# Results for crystals of space group P1 that contain fluorine: band gap on the k-point mesh, lattice parameter a and net spin moment per atom

The values in this table come from PBE+U calculations in VASP 6.6.1 and cover the band gap on the k-point mesh, lattice parameter a and net spin moment per atom of 8 crystals of space group P1 that contain fluorine. Gaps under 0.1 eV are given as zero. The mean atomic mass column derives from the formula of each crystal, not from the calculations.

| crystal | gap on the k-point mesh (eV) | mean atomic mass (u) | a (Å) | net moment per atom (μB) |
|---|---|---|---|---|
| Li2MnAg3F8 | 0.9 | 38.89 | 5.971 | 0.3 |
| Na4VF7 | 2.7 | 22.99 | 6.663 | 0.2 |
| RbCrF5 | 1.8 | 33.21 | 5.653 | 0.0 |
| RbBe3FeF9 | 4.3 | 24.24 | 6.814 | 0.3 |
| K3Mn2F9 | 1.9 | 28.44 | 6.027 | 0.6 |
| Al2FeO4F | 2.3 | 24.10 | 6.551 | 0.2 |
| Co3Bi4O6F6 | 2.5 | 64.35 | 7.165 | 0.2 |
| Rb4CdCo3F12 | 3.2 | 42.95 | 6.150 | 0.5 |

- The table shows a tendency for the band gap on the k-point mesh to increase along with the lattice parameter a.
- The tendency does not hold between Co3Bi4O6F6 and Rb4CdCo3F12: the lattice parameter a is 7.165 Å for Co3Bi4O6F6 and 6.150 Å for Rb4CdCo3F12, but the band gap on the k-point mesh is 2.5 eV for Co3Bi4O6F6 and 3.2 eV for Rb4CdCo3F12, so Co3Bi4O6F6 has the smaller band gap on the k-point mesh.
- Co3Bi4O6F6 has the largest lattice parameter a in the table, at 7.165 Å, and RbCrF5 the smallest, at 5.653 Å.